Below are longitudinal speed of sound, volume per atom and bulk modulus of 14 crystals that contain copper. All values were calculated with EAM in LAMMPS.

| crystal | longitudinal speed of sound (km/s) | volume per atom (Å³) | bulk modulus (GPa) |
|---|---|---|---|
| CoNi2Cu (C2/m) | 5.5 | 11.171 | 167.38 |
| CoNiCu2 (Cmmm) | 5.2 | 11.384 | 146.25 |
| FeCoNiCu (Pmm2) | 5.0 | 11.416 | 139.66 |
| Co4NiCu2Pt (P2/m) | 4.7 | 11.547 | 170.44 |
| Fe2NiCu4Pt (Amm2) | 4.3 | 11.713 | 138.78 |
| NiCu2Pt (Cm) | 4.3 | 11.732 | 174.77 |
| Co3NiCu8Ag4 (P3m1) | 4.3 | 13.290 | 126.71 |
| NiCu2Ag (R3m) | 4.1 | 13.345 | 116.97 |
| AlCu3Ag (R3m) | 4.3 | 14.199 | 106.85 |
| Al2Ni2Cu3Ag3 (Pm) | 4.4 | 14.513 | 112.61 |
| Ti2NiCu (P4/nmm) | 5.1 | 14.535 | 113.61 |
| AlCu2Ag (Pm) | 4.6 | 14.676 | 117.88 |
| AlCu2Ag2 (R3m) | 4.3 | 15.145 | 110.28 |
| AlCuAg (P3m1) | 4.9 | 15.363 | 120.16 |

- AlCuAg has the largest volume per atom at 15.363 Å³. CoNi2Cu has the smallest volume per atom at 11.171 Å³.
- Crystals with a larger volume per atom mostly have a lower bulk modulus, with some exceptions.
- AlCuAg and AlCu3Ag go against this: AlCuAg has the larger volume per atom (15.363 Å³ against 14.199 Å³) but the higher bulk modulus (120.16 GPa against 106.85 GPa).
- NiCu2Pt is another exception: its volume per atom is larger than that of CoNiCu2 (11.732 Å³ against 11.384 Å³), yet its bulk modulus is higher (174.77 GPa against 146.25 GPa).
- Similar volume per atom, different bulk modulus: Fe2NiCu4Pt at 11.713 Å³ and 138.78 GPa, NiCu2Pt at 11.732 Å³ and 174.77 GPa.
- The 5 crystals that contain aluminium have a mean volume per atom of 14.779 Å³, the rest 12.237 Å³.